For 13 films with (001) faces that contain germanium, the surface energy, mean nearest-neighbour distance and work function listed here were obtained from calculations with PBE, carried out in CP2K.

```
crystal        crystal structure    film  surface energy (J/m²)  mean nearest-neighbour distance (Å)  work function (eV)
YGe(001)                    Cmcm  11.9 Å                    1.1                                 2.81                3.29
TiNiGe(001)                 Pnma  10.6 Å                    2.3                                 2.46                3.61
TiGe2(001)                  Fddd   4.4 Å                    1.3                                 2.61                4.04
MoGe2(001)                  Pnma   8.5 Å                    2.1                                 2.60                4.06
TiSiGe(001)                 C2/c   6.5 Å                    1.7                                 2.58                4.06
NbGe2(001)                I4/mmm  17.0 Å                    1.1                                 2.72                4.29
V2WGe6(001)                 C222  19.9 Å                    1.3                                 2.57                4.34
WGe2(001)                 I4/mmm  16.4 Å                    1.5                                 2.71                4.34
WSiGe(001)                  Cmcm   6.9 Å                    1.9                                 2.54                4.53
RuGe(001)                  P2_13   9.7 Å                    1.6                                 2.49                4.65
PtGe(001)                   Pnma   9.3 Å                    1.1                                 2.52                4.69
CoPtSiGe(001)               P2_1  11.0 Å                    1.0                                 2.38                5.23
GeO2(001)               I4_1/amd   6.8 Å                    1.8                                 1.93                6.90
```

The work function generally decreases as the mean nearest-neighbour distance increases. Where the mean nearest-neighbour distance is larger, the work function is for the most part smaller. Compare WGe2(001) and TiNiGe(001): the mean nearest-neighbour distance is larger for WGe2(001) (2.71 Å against 2.46 Å), whereas the work function of WGe2(001) is larger (4.34 eV against 3.61 eV). This does not follow the tendency. The values of mean nearest-neighbour distance lie between 1.93 Å, found for GeO2(001), and 2.81 Å, found for YGe(001).